**Calculated mean nearest-neighbour distance, density and band gap of crystals that contain antimony**

This table collects revTPSS results for the mean nearest-neighbour distance, density and band gap of 9 crystals that contain antimony. I performed the calculations with VASP 6.6.1. Note on the mass column: these values follow from the formulas and were not computed.

| crystal | structure | mean nearest-neighbour distance (Å) | mean atomic mass (u) | density (g/cm³) | band gap (eV) |
|---|---|---|---|---|---|
| YPtSb | half-Heusler | 2.8348 | 135.2 | 9.61 | 0.471 |
| PdSb | NiAs type | 2.7375 | 114.1 | 9.42 | 0.000 |
| IrSb3 | Im-3 | 2.6200 | 139.4 | 9.28 | 0.232 |
| TiCoSb | half-Heusler | 2.5202 | 76.2 | 7.70 | 1.075 |
| YPdSb | half-Heusler | 2.8288 | 105.7 | 7.55 | 0.148 |
| YNiSb | half-Heusler | 2.7210 | 89.8 | 7.21 | 0.249 |
| InSb | rock salt | 3.0173 | 118.3 | 7.15 | 0.000 |
| La2Sb | I4/mmm | 3.3005 | 133.2 | 6.92 | 0.000 |
| YSb | rock salt | 3.0817 | 105.3 | 5.98 | 0.000 |

I observe a tendency for the band gap to decrease as the mean nearest-neighbour distance increases, with some exceptions. An exception: YPtSb has a larger mean nearest-neighbour distance than PdSb (2.8348 Å against 2.7375 Å), yet its band gap of 0.471 eV is larger than the 0.000 eV of PdSb. Along the series YNiSb 0.249 eV, YPdSb 0.148 eV, YPtSb 0.471 eV, the band gap does not change in one direction throughout.